Crystals of space group R3: band gap and volume per atom

The band gap and volume per atom given here for 9 crystals of space group R3 are results of LDA calculations carried out with VASP. The mean atomic mass is not a calculated result but follows from the formula.

```
crystal     band gap (eV)  mean atomic mass (u)  volume per atom (Å³)
AlGa2InSe6          0.000                  75.5                 21.54
MgSnBi2O6           3.004                  65.7                 12.83
Ga3InO6             2.378                  42.0                 10.14
ScAlGa2Se6          0.616                  68.5                 21.23
GaIn3O6             1.530                  51.0                 11.62
Si7Sn               0.000                  39.4                 19.08
Al5InN6             3.106                  27.8                 10.98
LiTi2BiO6           2.546                  40.8                 10.95
Fe4Si3Pb            0.000                  64.4                 12.27
```

The volume per atom mostly increases along with the mean atomic mass. An exception is GaIn3O6: its mean atomic mass is higher than that of Si7Sn (51.0 u against 39.4 u), yet its volume per atom is smaller (11.62 Å³ against 19.08 Å³).

The volume per atom ranges from 10.14 Å³ for Ga3InO6 to 21.54 Å³ for AlGa2InSe6. The mean volume per atom is 11.38 Å³ for the 4 crystals that contain oxygen and 17.02 Å³ for all others in the table.